For 14 point defects in crystals that contain selenium, the maximum gap near the Fermi level, change in volume per atom and distance to the site's neighbours given below were calculated with PBEsol using the unnamed plane-wave code.

```
crystal     crystal structure                      defect  max. gap near the Fermi level (eV)  change in volume (%)  mean distance to neighbours (Å)
Pb6Te2Se3S               P3m1  Li-doped, cell of 36 atoms                                 0.5                  -1.9                             2.96
Pb3Se2S                  Immm  Li-doped, cell of 30 atoms                                 0.3                  -2.6                             2.94
Pb3SeS2                 P-3m1                    8.33% Sb                                 0.3                  -0.5                             2.86
MgSe                 wurtzite  Bi-doped, cell of 72 atoms                                 1.3                   0.9                             2.83
SrAgBiSe3              P2_1/m  Hf-doped, cell of 24 atoms                                 1.1                  -3.0                             2.72
IrSnSe                 P2_1/c  Sb-doped, cell of 36 atoms                                 0.4                   0.1                             2.65
Li2In2SeS3                 C2                      25% Sn                                 1.2                   1.5                             2.61
BeSe              zinc blende                     12.5% I                                 1.6                   4.3                             2.60
Zn2CdSe3               P6_3mc  Mg-doped, cell of 36 atoms                                 0.8                   0.9                             2.57
Cd6Se5S                    R3                    16.7% Ag                                 0.4                  -1.8                             2.56
CuBSe2                  I-42d  Ag-doped, cell of 40 atoms                                 1.4                   1.3                             2.51
AlCuSe2                 I-42d  Zn-doped, cell of 40 atoms                                 0.8                   1.6                             2.47
BeCd3Se2S2               Cmm2  Cu-doped, cell of 32 atoms                                 1.0                   1.0                             2.33
K3NaSe2O8               P-3m1  Te-doped, cell of 42 atoms                                 3.3                   1.7                             1.82
```

The largest distance to the site's neighbours, 2.96 Å, belongs to Li-doped Pb6Te2Se3S, the smallest, 1.82 Å, to Te-doped K3NaSe2O8. A larger change in volume per atom tends to go with a smaller distance to the site's neighbours. The tendency does not hold for BeSe with 12.5% I and Cu-doped BeCd3Se2S2: the change in volume per atom of BeSe with 12.5% I is larger (4.3 % against 1.0 %), while its distance to the site's neighbours is larger (2.60 Å against 2.33 Å).